## Table of maximum gap near the Fermi level, distance to the site's neighbours and change in volume per atom for silver-doped crystals that contain sulfur

Using VASP 6.6.1 at the r2SCAN level, we calculated the maximum gap near the Fermi level, distance to the site's neighbours and change in volume per atom of 10 silver-doped crystals that contain sulfur. The results are tabulated below.

| crystal | crystal structure | defect | max. gap near the Fermi level (eV) | mean distance to neighbours (Å) | change in volume (%) |
|---|---|---|---|---|---|
| Na2SO4 | Fddd | Ag-doped, cell of 28 atoms | 4.141 | 2.50 | 1.23 |
| ZnS | P6_3mc | Ag-doped, cell of 36 atoms | 2.337 | 2.47 | 0.86 |
| MgZn2CdS4 | P3m1 | Ag-doped, cell of 32 atoms | 1.993 | 2.47 | -0.88 |
| Zn2BeCd3S6 | P3m1 | Ag-doped, cell of 36 atoms | 1.808 | 2.47 | -0.93 |
| CdZnS2 | P-4m2 | Ag-doped, cell of 32 atoms | 1.747 | 2.50 | -0.78 |
| CdCu2SiS4 | Pmn2_1 | Ag-doped, cell of 32 atoms | 1.639 | 2.54 | -0.40 |
| GaCd2CuS4 | I-42m | Ag-doped, cell of 40 atoms | 0.993 | 2.55 | 1.44 |
| Cd3HgS4 | Amm2 | Ag-doped, cell of 32 atoms | 0.973 | 2.51 | -0.84 |
| Cd4Te2SeS | R3m | Ag-doped, cell of 32 atoms | 0.680 | 2.68 | -0.72 |
| Cu2HgGeS4 | I-42m | Ag-doped, cell of 32 atoms | 0.444 | 2.52 | -0.69 |

As a rule, though not in every case, the distance to the site's neighbours is smaller where the maximum gap near the Fermi level is larger. For Ag-doped Na2SO4 and Ag-doped Zn2BeCd3S6 the pattern is reversed: Ag-doped Na2SO4 has the larger maximum gap near the Fermi level (4.141 eV vs 1.808 eV) but the larger distance to the site's neighbours (2.50 Å vs 2.47 Å). The 4 crystals that contain zinc have a mean distance to the site's neighbours of 2.48 Å, compared with 2.55 Å for the rest.